Crystals of four elements: calculated mean nearest-neighbour distance and density

This table collects PET-MAD-S 1.6+D3(BJ) results for the mean nearest-neighbour distance and density of 6 crystals of four elements. I performed the calculations with UPET.

| crystal | mean nearest-neighbour distance (Å) | density (g/cm³) |
|---|---|---|
| Si2GeSnO8 (Immm) | 1.82 | 5.672 |
| AlIn7As2P6 (C2) | 2.50 | 4.793 |
| AlInAsP (R3m) | 2.46 | 4.297 |
| AlGa2SbP2 (P3m1) | 2.40 | 4.260 |
| ScCuBr2Cl2 (Cm) | 2.51 | 3.890 |
| LiAgSb2F12 (R-3m) | 1.94 | 3.590 |

In these data, knowing the density of a crystal says little about its mean nearest-neighbour distance.